# Minimum direct gaps for a set of crystals of three elements

For 10 crystals of three elements, we calculated the minimum direct gaps with revPBE in GPAW, and the results are collected in the table below. Each structure had been relaxed with r2SCAN before the present calculations. From the formula alone, the mean atomic mass is fixed, so it is not a computed result.

```
crystal           mean atomic mass (u)  minimum direct gap (eV)
CsAuCl3 (I4/mmm)                 87.25                    0.713
AlIn2N3 (Imm2)                   49.77                    0.667
Cd2P3I (C2/c)                    74.11                    1.620
Sc2BN3 (P3m1)                    23.79                    2.137
CaCN2 (R-3m)                     20.03                    4.453
AlIn2As3 (Imm2)                  80.23                    0.435
TiSnO4 (Pnc2)                    38.43                    3.065
SnSiO4 (Pmma)                    35.13                    2.459
ZrTi3O8 (Pmmm)                   30.23                    1.923
Al2BN3 (P3m1)                    17.80                    4.545
```

A larger minimum direct gap mostly goes together with a lower mean atomic mass. Exceptions do occur. TiSnO4 has a larger minimum direct gap than Sc2BN3 (3.065 eV against 2.137 eV), yet its mean atomic mass is higher (38.43 u against 23.79 u).